### Table of volume per atom and density for crystals that contain niobium

This table contains calculated volume per atom and density for 8 crystals that contain niobium. Method: PBE+D3(BJ). Code: GPAW. The column of mean atomic mass is obtained directly from the composition.

```
crystal       structure  mean atomic mass (u)  volume per atom (Å³)  density (g/cm³)
TaNb3S8           P-6m2                  59.7                  18.8            5.277
NbReTeS3           P3m1                  83.8                  18.7            7.460
NbGaSe2S2            Pm                  64.1                  21.5            4.943
NbMoSe2S2            Pm                  68.5                  19.1            5.963
NbMoSe2S2         P-6m2                  68.5                  19.1            5.953
Nb4SiTe4           Pbam                 101.1                  24.3            6.913
NbTeSe               Cm                  99.8                  22.7            7.308
Hf3Nb2Te2Se8       P3m1                 107.2                  23.5            7.582
```

The table shows a broad positive relation between mean atomic mass and volume per atom: a higher mean atomic mass usually accompanies a larger volume per atom. An exception is NbReTeS3: its mean atomic mass is higher than that of NbGaSe2S2 (83.8 u against 64.1 u), yet its volume per atom is smaller (18.7 Å³ against 21.5 Å³). The 5 crystals that contain sulfur have a mean volume per atom of 19.4 Å³, the remaining ones 23.5 Å³. The volume per atom is largest for Nb4SiTe4 and smallest for NbReTeS3, at 24.3 Å³ and 18.7 Å³ respectively. Such calculations leave open whether all of these crystals can be made. A part of them exists only on paper.